For 10 crystals that contain arsenic, the volume per atom and density were calculated with SevenNet-0 using SevenNet. The results are collected in the following table. The mean atomic mass is derived from the formula alone and does not come from the calculations.

```
crystal            volume per atom (Å³)  mean atomic mass (u)  density (g/cm³)
CoRhAs (Pnma)                      13.2                    79            9.908
Nb2AsP (Cm)                        17.1                    73            7.065
CaNi2As2 (I4/mmm)                  16.7                    61            6.118
VCr2As2I2 (C2/m)                   23.2                    80            5.720
SrMnCuAs2 (I-4m2)                  20.8                    71            5.687
In4SbAs2P (Amm2)                   30.4                    95            5.199
Ga3SbAs2 (Cm)                      25.6                    80            5.189
AlGa3As2N2 (Fmm2)                  16.9                    52            5.080
Ga2In2As3P (Cm)                    25.9                    78            5.017
MgSnAs2 (I-42d)                    28.7                    73            4.240
```

The volume per atom ranges from 13.2 Å³ for CoRhAs to 30.4 Å³ for In4SbAs2P. In most cases, a crystal with a larger volume per atom has a lower density. Comparing VCr2As2I2 with AlGa3As2N2 gives a counterexample. The volume per atom is larger for VCr2As2I2 (23.2 Å³ against 16.9 Å³), while the density is higher (5.720 g/cm³ against 5.080 g/cm³). That VCr2As2I2 is denser than AlGa3As2N2 while occupying more volume per atom is due to the mass of its atoms: they average 80 u, compared with 52 u in AlGa3As2N2.